**Mean nearest-neighbour distance and band gap computed for a set of single layers**

Computed values of the mean nearest-neighbour distance and band gap are given for 15 single layers. We used r2SCAN+D4 within the unnamed code.

| crystal | mean nearest-neighbour distance (Å) | band gap (eV) |
|---|---|---|
| BN | 1.4428 | 5.2 |
| AlN | 1.7911 | 3.5 |
| Al6TeSe3S2 | 2.4116 | 2.3 |
| Al4In2TeSe3S2 | 2.4260 | 2.4 |
| Ga3InSe4 | 2.4740 | 2.3 |
| GaInTe2 | 2.6850 | 1.8 |
| In2TeSe | 2.7422 | 1.6 |
| Bi4SeS5 | 2.7784 | 1.3 |
| NaLuAsCl | 2.7819 | 1.2 |
| LuInAsCl | 2.7954 | 2.1 |
| LuTlAsCl | 2.8158 | 2.2 |
| Bi5SbSe9 | 2.8653 | 1.0 |
| MgCdI4 | 2.9486 | 2.8 |
| Sb2Te3 | 3.0273 | 0.9 |
| Bi2Te3 | 3.0972 | 1.2 |

Crystals with a larger mean nearest-neighbour distance tend to have a smaller band gap. The trend is not strict. MgCdI4 and GaInTe2 run against this trend. MgCdI4 has the larger mean nearest-neighbour distance (2.9486 Å against 2.6850 Å). Yet its band gap is larger (2.8 eV against 1.8 eV). The mean nearest-neighbour distance reaches its maximum of 3.0972 Å for Bi2Te3. Its minimum, 1.4428 Å, belongs to BN.